The table lists the Debye temperature and elastic constant C33 of 9 crystals of space group I4/mcm. All values were calculated with PET-OMAD-S in UPET.

```
crystal   elastic Debye temperature (K)  C33 (GPa)
Ni2B                                574      386.4
GaPt3                               255      297.8
Ta2Si                               342      263.9
Sc2Fe                               282      144.9
Ti5AlSb2                            405      194.9
TaV4Si3                             531      313.3
NbV4Si3                             582      309.3
HfV4Si3                             514      279.9
InAgI2                              116       31.6
```

The highest Debye temperature here is 582 K, for NbV4Si3. The lowest is 116 K, for InAgI2. In this table, the Debye temperature tends to be higher where the elastic constant C33 is higher. Compare GaPt3 with Ti5AlSb2. The elastic constant C33 of GaPt3 is higher, at 297.8 GPa versus 194.9 GPa. Its Debye temperature, at 255 K versus 405 K, is lower all the same.